## Results for crystals of space group Cmmm: density of states near the Fermi level, maximum atomic spin moment and degree of spin polarisation near the Fermi level

The table gives density of states near the Fermi level, maximum atomic spin moment and degree of spin polarisation near the Fermi level of 7 crystals of space group Cmmm. These are calculated values, obtained with BLYP in SIESTA. The input structures had already been relaxed using PBE. Mean atomic mass is included for reference. It is derived from the formula alone.

```json
[
  {"crystal": "Ni5Pt", "mean atomic mass (u)": 81.4, "DOS within 0.2 eV of the Fermi level (states/eV per atom)": 1.613, "max. spin moment of an atom (μB)": 0.679, "degree of spin polarisation (%)": 77},
  {"crystal": "Ni3Cu", "mean atomic mass (u)": 59.9, "DOS within 0.2 eV of the Fermi level (states/eV per atom)": 1.279, "max. spin moment of an atom (μB)": 0.585, "degree of spin polarisation (%)": 67},
  {"crystal": "NbRuO4", "mean atomic mass (u)": 43.0, "DOS within 0.2 eV of the Fermi level (states/eV per atom)": 0.603, "max. spin moment of an atom (μB)": 0.700, "degree of spin polarisation (%)": 42},
  {"crystal": "TiVO4", "mean atomic mass (u)": 27.1, "DOS within 0.2 eV of the Fermi level (states/eV per atom)": 0.495, "max. spin moment of an atom (μB)": 0.948, "degree of spin polarisation (%)": 100},
  {"crystal": "HfVO4", "mean atomic mass (u)": 48.9, "DOS within 0.2 eV of the Fermi level (states/eV per atom)": 0.467, "max. spin moment of an atom (μB)": 1.026, "degree of spin polarisation (%)": 100},
  {"crystal": "VWO4", "mean atomic mass (u)": 49.8, "DOS within 0.2 eV of the Fermi level (states/eV per atom)": 0.442, "max. spin moment of an atom (μB)": 1.631, "degree of spin polarisation (%)": 56},
  {"crystal": "CrCuF4", "mean atomic mass (u)": 31.9, "DOS within 0.2 eV of the Fermi level (states/eV per atom)": 0.315, "max. spin moment of an atom (μB)": 2.921, "degree of spin polarisation (%)": 98}
]
```

The maximum atomic spin moment ranges from 0.585 μB for Ni3Cu to 2.921 μB for CrCuF4. The trend is negative. Crystals whose maximum atomic spin moment is larger usually show a lower density of states near the Fermi level. Ni5Pt and Ni3Cu go against this. Ni5Pt has the larger maximum atomic spin moment (0.679 μB against 0.585 μB), yet its density of states near the Fermi level is higher: 1.613 states/eV per atom against 1.279 states/eV per atom.